**Crystals of four elements: Poisson's ratio, volume per atom and longitudinal speed of sound**

Here are Poisson's ratio, volume per atom and longitudinal speed of sound for 8 crystals of four elements. None of these are measured. They were calculated with PBEsol in VASP 6.6.1.

| crystal | structure | Poisson's ratio | volume per atom (Å³) | longitudinal speed of sound (km/s) |
|---|---|---|---|---|
| K2PtI3Br | Amm2 | 0.2712 | 38.79 | 2.00 |
| Mg2BeCd2Te5 | R3m | 0.3471 | 31.42 | 3.51 |
| AlGa2SbP2 | Cm | 0.2559 | 22.75 | 5.49 |
| Al3Ga2AsP4 | R3m | 0.2631 | 20.80 | 6.60 |
| K2AgAuO4 | P-1 | 0.3170 | 15.52 | 3.98 |
| Ca2NbAlO6 | Fm-3m | 0.2565 | 11.22 | 8.68 |
| Si3Ge2SnN8 | C2 | 0.2930 | 11.00 | 8.36 |
| MgZnCdO3 | P2_1/m | 0.3296 | 10.74 | 6.06 |

The volume per atom ranges from 10.74 Å³ for MgZnCdO3 to 38.79 Å³ for K2PtI3Br. Crystals with a higher longitudinal speed of sound mostly have a smaller volume per atom. Ca2NbAlO6 and MgZnCdO3 are one exception. The longitudinal speed of sound of Ca2NbAlO6 is higher (8.68 km/s against 6.06 km/s). But its volume per atom is larger (11.22 Å³ against 10.74 Å³). Consider the 3 crystals that contain oxygen. On average their volume per atom is 12.49 Å³. The remaining crystals average 24.95 Å³.